For 7 point defects in crystals that contain cadmium, the table gives the maximum gap near the Fermi level, distance to the site's neighbours and change in volume per atom as PBEsol calculations in the unnamed plane-wave code yield them.

| crystal | crystal structure | defect | max. gap near the Fermi level (eV) | mean distance to neighbours (Å) | change in volume (%) |
|---|---|---|---|---|---|
| CdTe | zinc blende | Na-doped, cell of 32 atoms | 0.8 | 2.945 | 0.710 |
| CdAg2SnSeS3 | Cm | 8.33% Cl | 0.3 | 2.744 | 1.301 |
| Cd6Se5S | R3 | 16.7% Ag | 0.4 | 2.562 | −1.848 |
| CdSbS2Br | C2/m | 16.7% Si | 0.3 | 2.496 | −0.935 |
| CdSe | wurtzite | 12.5% Zn | 0.6 | 2.475 | −2.793 |
| ZnCdSeS | Pmm2 | Al-doped, +0.75% biaxial strain in the (100) plane, cell of 32 atoms | 0.8 | 2.368 | 0.747 |
| MgZn6CdO8 | Cm | 5.56% Al | 0.8 | 1.809 | −0.111 |

Of all entries, CdAg2SnSeS3 with 8.33% Cl shows the largest change in volume per atom (1.301 %), while CdSe with 12.5% Zn shows the smallest (−2.793 %). We find no clear connection between the change in volume per atom and the distance to the site's neighbours among these crystals.